For 12 crystals of space group Imm2, the estimated Vickers hardness and density were calculated with PET-MAD-S 1.6, using UPET, and are collected in the table below.

```json
[
  {"crystal": "Al4GaAs2P3", "estimated Vickers hardness (GPa)": 6.70, "density (g/cm³)": 3.26},
  {"crystal": "Ga4InSb3P2", "estimated Vickers hardness (GPa)": 5.00, "density (g/cm³)": 5.19},
  {"crystal": "In5As4P", "estimated Vickers hardness (GPa)": 3.76, "density (g/cm³)": 5.39},
  {"crystal": "Ga3As2P", "estimated Vickers hardness (GPa)": 6.47, "density (g/cm³)": 4.92},
  {"crystal": "Al5As4P", "estimated Vickers hardness (GPa)": 6.24, "density (g/cm³)": 3.45},
  {"crystal": "Al2In3Sb3As2", "estimated Vickers hardness (GPa)": 3.90, "density (g/cm³)": 5.08},
  {"crystal": "Ga5As4P", "estimated Vickers hardness (GPa)": 6.33, "density (g/cm³)": 5.06},
  {"crystal": "Al5As2P3", "estimated Vickers hardness (GPa)": 6.71, "density (g/cm³)": 2.92},
  {"crystal": "Ga2InSb3", "estimated Vickers hardness (GPa)": 3.86, "density (g/cm³)": 5.56},
  {"crystal": "B3SbP2", "estimated Vickers hardness (GPa)": 19.09, "density (g/cm³)": 4.43},
  {"crystal": "Si7GeSn2", "estimated Vickers hardness (GPa)": 6.43, "density (g/cm³)": 3.65},
  {"crystal": "AlGa3InAs5", "estimated Vickers hardness (GPa)": 5.57, "density (g/cm³)": 5.04}
]
```

The highest estimated Vickers hardness belongs to B3SbP2, at 19.09 GPa. The lowest estimated Vickers hardness belongs to In5As4P, at 3.76 GPa. Crystals with a higher density tend to have a lower estimated Vickers hardness, though not without exception.

Compare Ga3As2P with Al5As4P: the density is higher for Ga3As2P (4.92 g/cm³) than for Al5As4P (3.45 g/cm³), while the estimated Vickers hardness of Ga3As2P (6.47 GPa) is higher than that of Al5As4P (6.24 GPa). This is an exception to the tendency. The tendency is broken once more by B3SbP2 and Al4GaAs2P3. For B3SbP2 we find a density of 4.43 g/cm³, and for Al4GaAs2P3 one of 3.26 g/cm³, so B3SbP2 has the higher density. Its estimated Vickers hardness, however, is 19.09 GPa and therefore higher than the 6.70 GPa found for Al4GaAs2P3.